The effective electron mass, band gap and mean nearest-neighbour distance of 12 crystals that contain barium are listed in the table below. All values were calculated with LAK in VASP.

```
crystal                    electron mass (mₑ)  band gap (eV)  mean nearest-neighbour distance (Å)
BaO2 (I4/mmm)                           0.580            2.8                                1.904
BaHfAl2O6 (P4/mmm)                      0.616            2.6                                2.003
BaZrAl2O6 (P4/mmm)                      0.701            2.1                                2.012
BaTiSnPbO6 (Pm)                         0.604            3.0                                2.112
Ba2MgTeO6 (Fm-3m)                       0.365            3.0                                2.157
BaSrScBiO6 (R3)                         0.606            2.3                                2.225
BaSrHf2O6 (P4/mmm)                      0.504            4.4                                2.251
BaF2 (fluorite)                         0.504            6.9                                2.693
BaHF (half-Heusler)                     1.451            3.9                                2.729
CsBaH3 (cubic perovskite)               0.511            2.6                                2.811
BaMgTe4 (P2_1/c)                        0.464            1.5                                2.970
BaMg2Sb2 (P-3m1)                        0.359            1.3                                3.047
```

A clear correlation between mean nearest-neighbour distance and band gap is not found in the present data.